### Computed band gap, work function and mean nearest-neighbour distance in films that contain sulfur

The table below lists the band gap, work function and mean nearest-neighbour distance of 12 films that contain sulfur, which I calculated with PBE in GPAW.

```
crystal         crystal structure                    film  band gap (eV)  work function (eV)  mean nearest-neighbour distance (Å)
Ga3SbS4(100)               I4/mmm                   5.5 Å            0.0               4.204                                2.523
TaInS2(11-20)               P-6m2                  10.0 Å            0.0               4.127                                2.550
Pb2SeS(100)                  Pmmn                   6.5 Å            0.0               4.337                                2.916
AgBiS(010)                   Pnma                   8.8 Å            0.0               4.458                                2.496
NaNbS2(10-10)            P6_3/mmc                  14.8 Å            0.0               4.169                                2.555
Zr3Te2S(110)                    –  8 Å, Te at the surface            0.0               3.870                                2.596
ReTeS(001)                  F-43m                  10.2 Å            0.0               4.625                                2.472
CuAsS(010)                   Pnma                   3.8 Å            0.0               4.992                                2.236
CuS2(100)                    Pnnm                  11.8 Å            0.0               5.220                                2.155
Al4P2S3(11-20)              P-6m2                  11.3 Å            0.0               4.870                                2.295
CuSeS(100)                 Pca2_1                   9.0 Å            0.0               5.117                                2.279
KMnS2(001)                   C2/c                  12.2 Å            0.0               4.563                                2.451
```

The mean nearest-neighbour distance ranges from 2.155 Å for CuS2(100) up to 2.916 Å for Pb2SeS(100). As a rough rule, the larger the mean nearest-neighbour distance, the smaller the work function, with some exceptions. Compare Pb2SeS(100) and TaInS2(11-20). The mean nearest-neighbour distance is 2.916 Å for Pb2SeS(100) and 2.550 Å for TaInS2(11-20), the work function 4.337 eV and 4.127 eV. Here the crystal with the larger mean nearest-neighbour distance has the larger work function, contrary to the trend.